Comparing crystals of space group R3c by band gaps

This page gives calculated band gaps for 6 crystals of space group R3c. The calculations were done in SIESTA at the optB88-vdW level. All geometries were relaxed with r2SCAN beforehand. The mean atomic mass column is taken from the formula rather than from the calculations.

\begin{tabular}{lrr}
\hline
crystal & mean atomic mass (u) & band gap (eV) \\
\hline
TiIrO3 & 57.62 & 0.0 \\
NaTaO3 & 50.39 & 2.9 \\
LiTaO3 & 47.18 & 3.8 \\
TiRuO3 & 39.39 & 0.5 \\
TiFeO3 & 30.34 & 0.0 \\
LiNbO3 & 29.57 & 3.5 \\
\hline
\end{tabular}

The 3 crystals that contain titanium have a mean band gap of 0.2 eV, the others one of 3.4 eV. Sorting by band gap does not bring the mean atomic mass into any recognisable order.